Calculations with PBEsol in GPAW gave the ionisation energy, minimum direct gap and electron affinity of 14 films with (100) faces, which are listed in the table.

```
crystal          crystal structure                    film  ionisation energy (eV)  minimum direct gap (eV)  electron affinity (eV)
KCu3S2(100)                   C2/m                  19.8 Å                     3.5                      0.3                     3.2
Y2Sc3N5(100)                     –  10 Å, Y at the surface                     3.1                      0.4                     2.8
TaBiTe4(100)                Pmn2_1                   7.7 Å                     4.8                      0.6                     4.3
YSc4N5(100)                   C2/m                   9.3 Å                     3.8                      0.6                     3.2
Si3Ge(100)                    Fmm2        11.7 Å, H-capped                     4.5                      0.8                     3.8
ZnTl2GeSe4(100)              I-42m                   7.9 Å                     5.6                      0.9                     4.9
AlIn4SbP4(100)                 I-4                   9.3 Å                     4.6                      1.0                     3.7
SiGe(100)                    I-4m2         7.9 Å, H-capped                     4.5                      1.0                     3.5
GaInSeS(100)                Pmn2_1                   3.9 Å                     5.6                      1.3                     4.5
SrCu2SiS4(100)               I-42m                   9.2 Å                     4.9                      1.3                     3.6
Si2Ge(100)                    C2/m         5.8 Å, H-capped                     4.8                      1.4                     3.4
RbLiSe(100)                 P4/nmm                  11.4 Å                     4.0                      2.1                     1.9
ZrTiO4(100)                  I-4m2                   7.8 Å                     6.8                      3.3                     3.8
ZrO2(100)                        –   8 Å, O at the surface                     7.3                      3.6                     3.8
```

ZrO2(100) came out with the highest ionisation energy (7.3 eV), while Y2Sc3N5(100) had the lowest (3.1 eV). A higher ionisation energy tended to go with a larger electron affinity in this table. SrCu2SiS4(100) and Si3Ge(100) did not fit this. The ionisation energy of SrCu2SiS4(100) was higher (4.9 eV against 4.5 eV), but its electron affinity, 3.6 eV, was smaller than the 3.8 eV of Si3Ge(100).